Point defects in crystals that contain germanium: outward shift of the neighbours and maximum shift of a host atom

This table gives calculated values of the outward shift of the neighbours and maximum shift of a host atom for 16 point defects in crystals that contain germanium, obtained with Tersoff in LAMMPS.

```
crystal,crystal structure,defect,mean outward shift of neighbours (Å),max. shift of a host atom (Å)
Si4Ge,Cm,"Si vacancy (site 7 of 8), cell of 29 atoms",0.22,0.226
Si11Ge,C2,"Si vacancy (site 1 of 6), cell of 35 atoms",0.21,0.239
Si15Ge,Amm2,"Si vacancy (site 4 of 8), cell of 31 atoms",0.20,0.213
Si9Ge5,R3m,"Si vacancy (site 5 of 9), cell of 41 atoms",0.17,0.266
Ge,I4_1/amd,"Ge vacancy, +1% biaxial strain in the (001) plane, cell of 31 atoms",0.15,0.154
Si7Ge,R3m,"Ge vacancy, cell of 31 atoms",0.14,0.223
SiGe2,P3m1,"Si vacancy (site 2 of 2), cell of 23 atoms",0.13,0.157
SiGe,Imm2,"Si vacancy, −1% biaxial strain in the (001) plane, cell of 31 atoms",0.11,0.289
SiGe5,Imm2,"Ge-on-Si antisite, −0.75% biaxial strain in the (001) plane, cell of 54 atoms",0.03,0.034
Si5Ge3,P3m1,"Ge-on-Si antisite (site 3 of 5), cell of 32 atoms",0.03,0.037
SiGe7,R3m,"Ge-on-Si antisite, cell of 32 atoms",0.03,0.032
SiGe3,C2/m,"Si-on-Ge antisite (site 1 of 3), cell of 32 atoms",-0.03,0.035
Si2Ge,Cm,"Si-on-Ge antisite (site 3 of 4), cell of 36 atoms",-0.03,0.035
Si5Ge2,R3m,"Ge vacancy (site 4 of 4), cell of 41 atoms",-0.14,0.622
Si3Ge,R3m,"Si vacancy (next to 4 Si), +1.5% biaxial strain in the (0001) plane, cell of 27 atoms",-0.63,2.524
Si3Ge7,Imm2,"Ge vacancy (site 1 of 4), cell of 29 atoms",-0.64,2.418
```

The Si vacancy in Si4Ge has the largest outward shift of the neighbours in the table (0.22 Å). The smallest outward shift of the neighbours is found for the Ge vacancy in Si3Ge7 (-0.64 Å). In this set of crystals, outward shift of the neighbours and maximum shift of a host atom appear to be unrelated.